This table lists 15 crystals of space group Cm together with their minimum optical phonon frequency, estimated Vickers hardness and Poisson's ratio, each computed with PET-OMat-S as implemented in UPET.

```
crystal	min. optical phonon at Γ (cm⁻¹)	estimated Vickers hardness (GPa)	Poisson's ratio
GaB4P5	119	16.36	0.1705
Si2Ge3Sn	68	6.08	0.2238
Si7Ge4Sn3	45	6.28	0.2266
Ga4SbAsP2	51	5.90	0.2337
Si3Ge3Sn2	44	5.44	0.2376
Al3Ga3P2N4	137	12.43	0.2434
Al3Ga2Sb2As3	52	5.23	0.2450
Al2Ga3Sb3P2	52	5.14	0.2467
Al4GaAs5	74	6.00	0.2468
Al3Ga2As3P2	83	6.34	0.2478
Al2GaP2N	125	8.75	0.2561
Al2GaIn2P5	63	6.10	0.2603
Al4InAs2P3	60	6.04	0.2629
AlIn4BAs5P	42	4.64	0.2761
In6PN5	52	6.59	0.3145
```

The data provide no clear evidence of a correlation between the estimated Vickers hardness and the Poisson's ratio. In6PN5 shows the highest Poisson's ratio of the set (0.3145). At the other end lies GaB4P5, with 0.1705.